### Calculated transverse speed of sound, elastic constant C12, elastic constant C11 and minimum optical phonon frequency of crystals that contain indium

The values below are calculated, not measured. They give the transverse speed of sound, elastic constant C12, elastic constant C11 and minimum optical phonon frequency of 13 crystals that contain indium, from PET-OMat-S runs in UPET.

| crystal | transverse speed of sound (km/s) | C12 (GPa) | C11 (GPa) | min. optical phonon at Γ (cm⁻¹) |
|---|---|---|---|---|
| YSc2InN4 (I-4m2) | 4.4 | 96.58 | 293.61 | 116.5 |
| ScAl2InN4 (P3m1) | 4.1 | 98.65 | 255.27 | 89.3 |
| ZrTiInC (P-6m2) | 3.4 | 64.66 | 227.96 | 59.8 |
| In5BN6 (P31m) | 3.1 | 106.90 | 220.19 | 94.3 |
| Ga2InAsN2 (P3m1) | 2.6 | 70.69 | 147.42 | 57.1 |
| InNiSn (half-Heusler) | 2.1 | 51.66 | 130.93 | 133.4 |
| InCuSn (half-Heusler) | 1.6 | 46.83 | 93.93 | 112.9 |
| AlIn3SbAs3 (R3m) | 2.2 | 29.85 | 80.47 | 31.5 |
| GaIn2SbAs2 (I-4m2) | 2.1 | 22.84 | 80.40 | 41.3 |
| In4Sb2AsP (R3m) | 2.0 | 29.44 | 72.19 | 24.7 |
| AlIn5Sb3As3 (P3m1) | 2.0 | 28.72 | 70.87 | 23.1 |
| InAuSn2 (P-3m1) | 0.9 | 33.43 | 44.10 | 38.6 |
| LiInTe2 (R3m) | 0.9 | 25.23 | 38.34 | 20.9 |

YSc2InN4 has the highest elastic constant C11 in the table, 293.61 GPa. LiInTe2 has the lowest, 38.34 GPa. The transverse speed of sound and the elastic constant C11 tend to rise together. A higher transverse speed of sound usually comes with a higher elastic constant C11. InCuSn and GaIn2SbAs2 are a counterexample. With 2.1 km/s against 1.6 km/s, GaIn2SbAs2 has the higher transverse speed of sound. But its elastic constant C11 is lower: 80.40 GPa, against 93.93 GPa for InCuSn. Group the crystals that contain nitrogen. There are 4 of them, with a mean elastic constant C11 of 229.12 GPa. The others average 93.24 GPa.

These calculations do not show whether all of these crystals can be made. Some of them exist only on paper.